Each row is one of 12 films that contain oxygen, with its surface energy and mean nearest-neighbour distance as calculated with SevenNet-l3i5 in SevenNet 0.13.0.

```
crystal,crystal structure,film,surface energy (J/m²),mean nearest-neighbour distance (Å)
TiSiO4(100),Cmmm,12.6 Å,0.607,1.79
Al4GeO8(001),C2/m,15.2 Å,1.370,1.80
In2Ge2O7(110),C2/m,5.3 Å,0.796,1.84
TiVO4(100),P-42_1m,6.8 Å,0.743,1.85
AlGaO3(100),C2/m,17.7 Å,0.649,1.86
TaVO4(100),Cmmm,13.2 Å,1.178,1.94
KLaTi2O6(100),I-42m,5.5 Å,0.589,1.99
Au2O3(010),Fdd2,9.6 Å,0.861,1.99
LaYO3(11-20),P3m1,3.8 Å,0.845,2.19
NaBiO2(001),C2/c,7.2 Å,0.323,2.22
LuOF(0001),R-3m,12.4 Å,1.132,2.26
BaO(110),rock salt,9.9 Å,0.789,2.64
```

Sorting these crystals by mean nearest-neighbour distance tells us nothing clear about their surface energy. Of all the crystals here, BaO(110) gives the largest mean nearest-neighbour distance, 2.64 Å, and TiSiO4(100) the smallest mean nearest-neighbour distance, 1.79 Å.